# Band gap on the k-point mesh, maximum atomic spin moment and volume per atom of crystals that contain antimony

This table reports calculated band gap on the k-point mesh, maximum atomic spin moment and volume per atom for 9 crystals that contain antimony. The calculations were made with PBE+U in VASP. A gap below 0.1 eV counts as zero. The mean atomic mass follows directly from the formula and does not depend on the calculations.

| crystal | structure | gap on the k-point mesh (eV) | mean atomic mass (u) | max. spin moment of an atom (μB) | volume per atom (Å³) |
|---|---|---|---|---|---|
| CoSb2O4 | P4_2/mbc | 2.0 | 52.3 | 2.72 | 16.0 |
| LuV2SbO8 | I-4m2 | 2.3 | 43.9 | 0.00 | 13.5 |
| Gd5Al2Sb6 | Pbam | 0.0 | 120.8 | 7.06 | 28.3 |
| Gd10CoSnSb4 | I422 | 0.0 | 139.8 | 7.24 | 28.0 |
| Li3Co4SbO8 | C2/m | 1.7 | 31.6 | 2.69 | 9.8 |
| Gd2Zn3Be3Sb3 | P-62m | 0.0 | 82.1 | 6.92 | 19.9 |
| CrSbF7 | P2_1/m | 1.3 | 34.1 | 3.77 | 14.0 |
| YCr2SbO6 | C2/c | 1.7 | 41.1 | 3.72 | 12.7 |
| Eu2FeSb2 | P6_3mc | 0.0 | 120.7 | 6.74 | 29.6 |

Eu2FeSb2 has the largest volume per atom in the table, at 29.6 Å³, while Li3Co4SbO8 has the smallest, at 9.8 Å³. Crystals with a higher mean atomic mass mostly have a larger volume per atom as well. The tendency does not hold for Gd10CoSnSb4 and Eu2FeSb2. The mean atomic mass is 139.8 u for Gd10CoSnSb4 and 120.7 u for Eu2FeSb2, so it is higher for Gd10CoSnSb4, whereas the volume per atom of Gd10CoSnSb4 (28.0 Å³) is smaller than that of Eu2FeSb2 (29.6 Å³). Taking the 4 crystals that contain oxygen as a group, I obtain a mean volume per atom of 13.0 Å³, against 24.0 Å³ for all other entries.

Such calculations cannot establish that all of these crystals can be made. Some of them have only been described on paper.